Films that contain aluminium: surface energy and work function

The following 8 films that contain aluminium were calculated with PBE in GPAW, and the table gives their surface energy and work function.

| crystal | crystal structure | film | surface energy (J/m²) | work function (eV) |
|---|---|---|---|---|
| Al2CoNi(100) | I4/mmm | 4.1 Å | 1.9 | 4.752 |
| AlCo(110) | CsCl type | 4.0 Å | 2.3 | 4.734 |
| Al2CoCu(010) | Pmc2_1 | 5.1 Å | 1.6 | 4.490 |
| TiAl4Cu(100) | P4/nmm | 6.1 Å | 1.1 | 4.278 |
| TaAl12(001) | Im-3 | 3.8 Å | 1.2 | 4.240 |
| Mn2Al5(100) | P4/mbm | 13.2 Å | 1.6 | 4.134 |
| LiAl3(111) | Cu3Au type | 14.0 Å | 0.8 | 3.893 |
| BaAl4(100) | I4/mmm | 6.9 Å | 0.8 | 3.625 |

The work function and the surface energy broadly rise together: a larger work function usually comes with a higher surface energy. TiAl4Cu(100) and Mn2Al5(100) do not follow this tendency. TiAl4Cu(100) has the larger work function (4.278 eV against 4.134 eV), but its surface energy (1.1 J/m²) is lower than that of Mn2Al5(100) (1.6 J/m²). The mean work function is 4.659 eV over the 3 crystals that contain cobalt and 4.034 eV over all other entries.